Calculations with r2SCAN+D3(BJ) in the unnamed plane-wave code gave the substitution energy and distance to the site's neighbours shown here. The table contains 9 gold-doped crystals.

```
crystal	crystal structure	defect	substitution energy (eV)	mean distance to neighbours (Å)
ZnCdSi2As4	I-4	Au-doped, cell of 64 atoms	1.397	2.52
ZrO2	P2_1/c	Au-doped, cell of 24 atoms	12.965	2.22
In2Ag	I4/mcm	Au-doped, cell of 24 atoms	-0.499	2.91
TiSe2	CdI2 type	Au-doped, cell of 27 atoms	4.886	2.62
HgS	zinc blende	Au-doped, cell of 54 atoms	1.320	2.46
CuSbS2	Pnma	Au-doped, cell of 32 atoms	1.093	2.48
Nb2PdSe2S4	C2/m	Au-doped, cell of 45 atoms	1.089	2.43
Cd3Hg3Te4Se2	Cm	Au-doped, cell of 24 atoms	0.742	2.69
SiC	zinc blende	Au-doped, cell of 54 atoms	6.486	2.11
```

As a rule, a higher substitution energy comes with a smaller distance to the site's neighbours. The trend is clear but not strict. Against the trend, the distance to the site's neighbours of Au-doped TiSe2 is larger than that of Au-doped Nb2PdSe2S4, at 2.62 Å against 2.43 Å. This holds although the substitution energy of Au-doped TiSe2 is higher, at 4.886 eV against 1.089 eV. The largest distance to the site's neighbours in the table belongs to Au-doped In2Ag, at 2.91 Å. The smallest belongs to Au-doped SiC, at 2.11 Å. Each defect is neutral. Its energy is computed for atoms exchanged with the pure elements.